### Table of volumes per atom for crystals that contain fluorine

For 14 crystals that contain fluorine, we report the volumes per atom as obtained from calculations with PBE+U, run in VASP 6.6.1. The mean atomic mass is included for reference and comes from the formula, not from the calculations.

```
crystal     structure  mean atomic mass (u)  volume per atom (Å³)
Li2CoOF2       P4/nmm                 21.13                   9.1
Al2FeO4F           P1                 24.10                  12.0
Na2Ni2F7         Imma                 26.94                  12.6
Mn3AgO2F6      P2_1/c                 34.89                  13.1
FeReO3F2         Cmcm                 46.86                  13.5
KCr2F7           Cmmm                 27.61                  13.6
LiVF6          P2_1/c                 21.48                  13.8
CrCu3F7          C2/c                 34.15                  14.0
Co3As4O6F6      I-43m                 36.13                  14.2
CaFeAgF6        P-31c                 35.31                  14.9
Ni3Bi4O6F6      I-43m                 64.31                  15.1
CoPbF4         I4/mcm                 57.02                  15.5
CsK3V2F12       P-4m2                 32.23                  18.1
Tl3FeF6         Fm-3m                 78.30                  19.5
```

As a rule, though not without exceptions, the crystals whose volume per atom is larger are also those whose mean atomic mass is higher. One departure from this trend is CsK3V2F12: its volume per atom of 18.1 Å³ is larger than that of FeReO3F2 (13.5 Å³), yet its mean atomic mass, 32.23 u, is lower than the 46.86 u of FeReO3F2.